UPET 0.3.1 calculations with PET-OMat-S give the density, maximum zone-centre phonon frequency without LO shift and volume per atom listed here for 8 crystals of space group P3m1 that contain oxygen. The mean atomic mass is not a calculated result. It follows from the formula.

```
crystal     density (g/cm³)  max. phonon at Γ, no LO shift (cm⁻¹)  mean atomic mass (u)  volume per atom (Å³)
Mg4SiGeO8             3.485                                   912                    23                  11.1
Mg4TiSiO8             3.175                                   894                    22                  11.2
Mg2CdCo3O6            5.776                                   579                    36                  10.4
MgZn3O4               4.775                                   574                    36                  12.4
MgHgO2                7.095                                   566                    64                  15.0
MgCdSn2O4             4.940                                   543                    55                  18.4
Zn3Cd2CuO6            5.855                                   538                    48                  13.7
ZnCdO2                5.956                                   511                    52                  14.6
```

The maximum zone-centre phonon frequency without LO shift is highest for Mg4SiGeO8, at 912 cm⁻¹, and lowest for ZnCdO2, at 511 cm⁻¹. Crystals with a higher mean atomic mass mostly have a lower maximum zone-centre phonon frequency without LO shift. The trend fails for MgHgO2 against Zn3Cd2CuO6. Mean atomic mass: 64 u and 48 u. Maximum zone-centre phonon frequency without LO shift: 566 cm⁻¹ and 538 cm⁻¹. So MgHgO2 has the higher mean atomic mass, yet its maximum zone-centre phonon frequency without LO shift is higher. Averaged over the 4 crystals that contain cadmium, the maximum zone-centre phonon frequency without LO shift is 543 cm⁻¹. The remaining crystals average 736 cm⁻¹.